We calculated the effective hole mass and band gap of 14 crystals of four elements with PBE, using VASP 6.6.1, and collect the results in the table below. Structural relaxation had been carried out separately with r2SCAN before the properties were computed. The column for the mean atomic mass contains values derived from the chemical formulae, not from the calculations.

```
crystal             mean atomic mass (u)  hole mass (mₑ)  band gap (eV)
LaB2BrO4 (P-1)                      38.1           1.565          3.410
WPb2TeO8 (I-4)                      71.2           1.507          2.493
TiZnCu2Se4 (I-42m)                  69.5           1.490          0.403
MgCdSnO3 (Pmm2)                     50.6           1.363          0.591
LuScTi2O7 (C2/m)                    38.9           1.358          3.705
Sr2TaInO6 (Fm-3m)                   56.7           1.285          4.268
Ba2TiPbO6 (P4/mmm)                  62.6           1.276          0.806
CsLiMoS4 (F-43m)                    52.0           1.263          1.590
BaSr2Hf3O9 (P-3m1)                  66.1           1.244          3.725
Ba3Hf2TiO9 (P-3m1)                  64.1           1.231          2.632
Ba3HfTi2O9 (P-3m1)                  55.3           1.217          2.150
BaSr2Ti3O9 (P-3m1)                  40.0           1.177          1.820
CsInMoS4 (F-43m)                    67.4           0.949          0.996
Zn2GeSnN4 (Pc)                      47.3           0.339          0.931
```

The effective hole mass and the band gap vary largely independently of one another in the present data. Averaged over the 10 crystals that contain oxygen, the effective hole mass is 1.322 mₑ, against 1.010 mₑ for the others.